## Table of elastic constant C33, elastic constant C13, bulk modulus and Young's modulus for crystals that contain arsenic

Using UPET with PET-OMAD-S, we calculated the elastic constant C33, elastic constant C13, bulk modulus and Young's modulus of 9 crystals that contain arsenic. The table summarises these values.

| crystal | structure | C33 (GPa) | C13 (GPa) | bulk modulus (GPa) | Young's modulus (GPa) |
|---|---|---|---|---|---|
| KHgAs | P6_3/mmc | 26.12 | 11.3 | 29.0 | 43.4 |
| Ga5Sb4As | R3m | 100.63 | 26.9 | 50.9 | 69.3 |
| Al4Sb3As | R3m | 105.84 | 29.3 | 53.9 | 73.9 |
| Cd6As3P | R-3m | 92.11 | 45.6 | 59.1 | 44.2 |
| In3AsP2 | I-4m2 | 85.23 | 48.9 | 61.4 | 75.4 |
| GaAl3As4 | R3m | 130.47 | 34.2 | 66.5 | 92.2 |
| YScAl2As4 | R-3m | 140.08 | 56.0 | 85.7 | 112.8 |
| SrAs2O6 | P-31m | 135.01 | 55.5 | 113.6 | 147.7 |
| Nb2BAs | P6_3/mmc | 316.72 | 139.1 | 180.9 | 279.6 |

The highest elastic constant C33 in the table belongs to Nb2BAs (316.72 GPa). The lowest elastic constant C33 belongs to KHgAs (26.12 GPa). There is a general tendency for the elastic constant C33 to be higher in crystals whose Young's modulus is higher. An exception appears with In3AsP2 and Ga5Sb4As. The elastic constant C33 of In3AsP2 is lower (85.23 GPa, against 100.63 GPa for Ga5Sb4As), even though In3AsP2 has the higher Young's modulus (75.4 GPa, against 69.3 GPa).